# Calculated volume per atom and density of states near the Fermi level of crystals that contain titanium

Here we collect 12 crystals that contain titanium together with their volume per atom and density of states near the Fermi level. Every value was calculated with PBE, using the unnamed code. PBE usually gives volumes slightly larger than measured, and so densities slightly too low.

| crystal | structure | volume per atom (Å³) | DOS within 0.2 eV of the Fermi level (states/eV per atom) |
|---|---|---|---|
| TiAl4 | R-3m | 16.732 | 0.58 |
| Ti2W3 | Fmmm | 16.174 | 1.15 |
| ZrTi3Si4 | Pm | 15.686 | 0.31 |
| Ti3NbAl2C2 | P3m1 | 14.133 | 0.35 |
| Sr2TiNbO6 | I4/m | 12.767 | 0.23 |
| LuYTi2O6 | P4/mmm | 11.653 | 0.38 |
| Hf3Ti2N5 | R-3m | 10.948 | 0.40 |
| TiTa2Nb2N5 | R3m | 10.566 | 0.46 |
| TiAl2BiO6 | R32 | 10.383 | 0.33 |
| TiWC2 | P4/mmm | 10.241 | 0.38 |
| TiTaN2 | P4/mmm | 10.221 | 0.47 |
| TiFeB2 | Pmn2_1 | 9.230 | 0.56 |

Of all the crystals in the table, Ti2W3 has the highest density of states near the Fermi level, 1.15 states/eV per atom, and Sr2TiNbO6 the lowest, 0.23 states/eV per atom. For these crystals, the volume per atom does not rise or fall in any regular way with the density of states near the Fermi level.